**Calculated electron affinity and band gap of films with (010) faces**

Below are 6 films with (010) faces with their electron affinity and band gap, as calculated using GPAW 26.7.0 with r2SCAN+D3(BJ). Prior to the calculations, each structure was relaxed with PBE.

```
crystal	crystal structure	film	electron affinity (eV)	band gap (eV)
CaF2(010)	–	8 Å, F at the surface	1.98	6.4
Ca2BrF3(010)	–	8 Å, Br at the surface	3.45	2.8
AlGaTlP3(010)	Imm2	4.0 Å	3.86	1.6
Cd4Te3Se(010)	Cm	9.2 Å	3.90	1.9
Ga2Se3(010)	Cc	6.0 Å	4.11	1.8
AlGa2As3(010)	Imm2	18.3 Å	4.12	1.3
```

The largest electron affinity in the table belongs to AlGa2As3(010) (4.12 eV), the smallest to CaF2(010) (1.98 eV). Electron affinity and band gap tend to move in opposite directions here, with some exceptions. Compare Cd4Te3Se(010) with AlGaTlP3(010). The electron affinity of Cd4Te3Se(010) is larger (3.90 eV against 3.86 eV), yet its band gap (1.9 eV) is larger than that of AlGaTlP3(010) (1.6 eV). Averaged over the 3 crystals that contain gallium, the electron affinity is 4.03 eV, against 3.11 eV for the rest.